### Calculated substitution energy and change in volume per atom of lead-doped crystals that contain nitrogen

For each of 7 lead-doped crystals that contain nitrogen, the table lists the substitution energy and change in volume per atom. These are computed values, obtained with PET-OMAD-S as implemented in UPET.

```
crystal,crystal structure,defect,substitution energy (eV),change in volume (%)
AlIn5N6,P3m1,"Pb-doped, cell of 36 atoms",1.8,0.832
Sc3InN4,R-3m,"Pb-doped, cell of 32 atoms",2.3,1.064
Al2Ga4P5N,C2,"Pb-doped, cell of 36 atoms",2.6,2.150
TaNbCN,Pmm2,"Pb-doped, cell of 32 atoms",5.6,2.528
ScAlN2,C2/m,"Pb-doped, cell of 24 atoms",6.1,5.957
HfTiN2,P4/mmm,"Pb-doped, cell of 32 atoms",7.1,4.015
TiNbCN,P4/mmm,"Pb-doped, cell of 32 atoms",7.6,2.562
```

The highest substitution energy in the table belongs to Pb-doped TiNbCN, at 7.6 eV. The lowest belongs to Pb-doped AlIn5N6, at 1.8 eV. If one sorts the crystals by change in volume per atom, the substitution energy mostly increases along with it: a larger change in volume per atom tends to come with a higher substitution energy. Compare Pb-doped ScAlN2 with Pb-doped TiNbCN. The change in volume per atom of Pb-doped ScAlN2 is larger (5.957 % against 2.562 %), while its substitution energy is lower (6.1 eV against 7.6 eV), contrary to the tendency. Averaged over the 3 crystals that contain aluminium, the substitution energy is 3.5 eV. The remaining crystals give a mean of 5.6 eV. The defect energies refer to neutral defects, with atoms exchanged with the pure elements.